We calculate the band gaps of 19 crystals that contain titanium with PBE0, running the unnamed code, and collect the results in this table. The calculations start from structures already relaxed with PBEsol. The mean atomic mass does not come from the calculations. It follows directly from the formula.

| crystal | band gap (eV) | mean atomic mass (u) |
|---|---|---|
| Zr3Ti2Pb5O15 (Cm) | 4.53 | 65.82 |
| BaSrZrTiO6 (I-4) | 4.82 | 46.00 |
| ZrTiPb2O6 (P4/mmm) | 4.02 | 64.95 |
| BaSrTi2O6 (Fm-3m) | 4.04 | 41.67 |
| HfTi3O8 (Cm) | 4.26 | 37.51 |
| TiZnCu2S4 (I-4) | 2.53 | 46.07 |
| Ba3ZrTi2O9 (Cmm2) | 4.45 | 49.53 |
| BaTiAl2O6 (R32) | 3.52 | 33.52 |
| Ti2Pt2SiGe (R3m) | 2.37 | 97.77 |
| Hf2TiSiO8 (P2) | 5.09 | 46.74 |
| Zr2TiPb3O9 (Amm2) | 4.66 | 66.39 |
| HfTiO4 (P4/mmm) | 3.54 | 48.39 |
| Ba2ZrTiO6 (P4/mmm) | 4.55 | 50.97 |
| Ba2ZrTiO6 (Pmm2) | 4.66 | 50.97 |
| HfTiSiGeO8 (Pm) | 4.34 | 37.92 |
| BaCaTi2O6 (Fm-3m) | 4.05 | 36.91 |
| Ba3HfTi2O9 (Cmm2) | 4.51 | 55.35 |
| Ca2ZrTiO6 (P4/mmm) | 4.74 | 31.52 |
| Ba3Ti2SnO9 (Cmm2) | 4.75 | 51.36 |

Hf2TiSiO8 has the largest band gap in the table, at 5.09 eV, and Ti2Pt2SiGe has the smallest, at 2.37 eV. Knowing the band gap of a crystal here tells little about its mean atomic mass.

Averaged over the 8 crystals that contain zirconium, the band gap comes to 4.55 eV. The other crystals give a mean of 3.91 eV. ZrTiPb2O6 and BaCaTi2O6 match closely in band gap (4.02 eV against 4.05 eV) and still differ clearly in mean atomic mass (64.95 u against 36.91 u).